### Results for crystals that contain oxygen: band gaps

This page collects calculated band gaps for 20 crystals that contain oxygen. The calculations used r2SCAN as implemented in VASP 6.6.1. The crystal structures were relaxed beforehand with PBEsol. Mean atomic masses come directly from the formulas, not from the calculations.

\begin{tabular}{lrr}
\hline
crystal & mean atomic mass (u) & band gap (eV) \\
\hline
SnPbBi2O6 (R32) & 84.0 & 1.1 \\
LaLu3O6 (P3m1) & 76.0 & 4.4 \\
KSn2BiO6 (Amm2) & 58.1 & 2.0 \\
La2TiRuO6 (P4/mmm) & 52.3 & 0.0 \\
ZrHfGe2O6 (Pmm2) & 51.1 & 1.7 \\
FeWO4 (P2/c) & 50.6 & 0.0 \\
Ta2NbVO10 (Pm) & 47.6 & 1.8 \\
ZrSO (P2\_13) & 46.4 & 2.8 \\
Y2GaInO6 (P-6m2) & 45.8 & 2.9 \\
SrZrGa2O6 (R32) & 41.4 & 3.8 \\
SrMoO4 (I4\_1/a) & 41.3 & 4.1 \\
ZnAlInO4 (Imma) & 38.7 & 2.8 \\
HfV3O8 (Pmmm) & 38.3 & 0.0 \\
CoNi4Cu3O8 (R-3m) & 38.3 & 0.0 \\
SrCaZrTiO6 (F-43m) & 36.3 & 2.9 \\
MnO (Cmc2\_1) & 35.5 & 0.7 \\
ZnCdSi2O6 (R3) & 33.0 & 3.7 \\
Mg2TiSnO6 (R3) & 31.1 & 3.7 \\
TiVO4 (Pmmm) & 27.1 & 0.0 \\
CO2 (P3\_121) & 14.7 & 6.9 \\
\hline
\end{tabular}

The band gap varies without a clear pattern when the crystals are ordered by mean atomic mass.